# Computed formation energy, lattice parameter a, band gap and effective electron mass for crystals of space group Pmm2 that contain nitrogen

The table lists the formation energy, lattice parameter a, band gap and effective electron mass of 8 crystals of space group Pmm2 that contain nitrogen, all calculated with PBEsol in VASP 6.6.1.

```
crystal     formation energy (eV/atom)  a (Å)  band gap (eV)  electron mass (mₑ)
Sc6AlInN8                       -1.663  3.140          0.313               0.227
YSc2InN4                        -1.429  3.270          0.656               0.255
YSc3AlInN6                      -1.420  3.194          0.736               0.353
YSc3In2N6                       -1.259  3.264          1.035               0.388
Sc2AlInN4                       -1.234  3.138          1.187               0.541
Y2AlInN4                        -1.104  3.263          1.302               0.459
Al2GaBN4                        -1.025  2.952          2.625               0.404
B4P3N                           -0.382  3.052          0.502               0.364
```

On the whole, the effective electron mass grows with the band gap: where the band gap is larger, the effective electron mass is mostly larger too. Compare Al2GaBN4 with Sc2AlInN4: the band gap of Al2GaBN4, 2.625 eV, exceeds that of Sc2AlInN4, 1.187 eV, yet the effective electron mass of Al2GaBN4, 0.404 mₑ, is smaller than the 0.541 mₑ of Sc2AlInN4. At the top of the range in effective electron mass stands Sc2AlInN4 with 0.541 mₑ. At the bottom stands Sc6AlInN8 with 0.227 mₑ.